Results for films with (10-10) faces: density of states near the Fermi level, surface energy and work function

This table gives calculated values of the density of states near the Fermi level, surface energy and work function for 8 films with (10-10) faces. All values come from PBEsol calculations run in VASP 6.6.1.

```
crystal           crystal structure    film  DOS within 0.2 eV of the Fermi level (states/eV per atom)  surface energy (J/m²)  work function (eV)
ScTe(10-10)               NiAs type  14.0 Å                                                       0.75                  0.713               3.770
Ga4In2Au3(10-10)              P-3m1   7.7 Å                                                       0.45                  0.890               4.242
Mg2Sc(10-10)               P6_3/mmc   5.5 Å                                                       1.40                  0.917               3.546
CoCu(10-10)                   P-3m1   6.4 Å                                                       0.81                  2.185               4.825
ZrRuAs(10-10)                 P-62m  11.4 Å                                                       0.68                  2.296               3.723
CoNi(10-10)                    R-3m   5.6 Å                                                       1.41                  2.801               4.808
V2WC3(10-10)                  P-62c  12.8 Å                                                       0.71                  3.198               4.172
HfTaC2(10-10)                  R-3m   4.6 Å                                                       0.57                  4.264               4.347
```

If you sort the crystals by surface energy, the density of states near the Fermi level column shows no clear pattern. With 1.41 states/eV per atom, the density of states near the Fermi level of CoNi(10-10) is the highest in this table. The density of states near the Fermi level of Ga4In2Au3(10-10), 0.45 states/eV per atom, is the lowest.